We ran PBEsol calculations in Quantum ESPRESSO on 9 films that contain indium, and the table shows the resulting electron affinity, ionisation energy, minimum direct gap and surface energy.

```
crystal          crystal structure    film  electron affinity (eV)  ionisation energy (eV)  minimum direct gap (eV)  surface energy (J/m²)
LiInF4(010)                   Pbcn  17.6 Å                    6.15                    9.33                      3.2                    0.6
LiInO2(110)               I4_1/amd   7.7 Å                    3.78                    5.24                      1.6                    1.5
InAs(110)              zinc blende   4.3 Å                    3.60                    5.09                      1.6                    0.5
AlIn2As3(100)                I-4m2   8.4 Å                    4.04                    5.01                      1.0                    0.6
AlInAg2Se4(100)                I-4   9.0 Å                    5.09                    5.73                      0.8                    0.6
Sc2Al2InN5(100)               C2/m  13.2 Å                    3.60                    4.00                      0.7                    2.9
ScInN2(001)               I4_1/amd   6.8 Å                    3.77                    3.90                      0.7                    1.1
In2O3(010)                    Pbcn   8.3 Å                    5.99                    6.40                      0.4                    1.4
InAuSe2(11-20)                 R3m   6.5 Å                    4.58                    4.96                      0.4                    0.3
```

We could not find any clear connection between the electron affinity and the surface energy in these crystals. Looking at the surface energy, the values span from 0.3 J/m² for InAuSe2(11-20) to 2.9 J/m² for Sc2Al2InN5(100).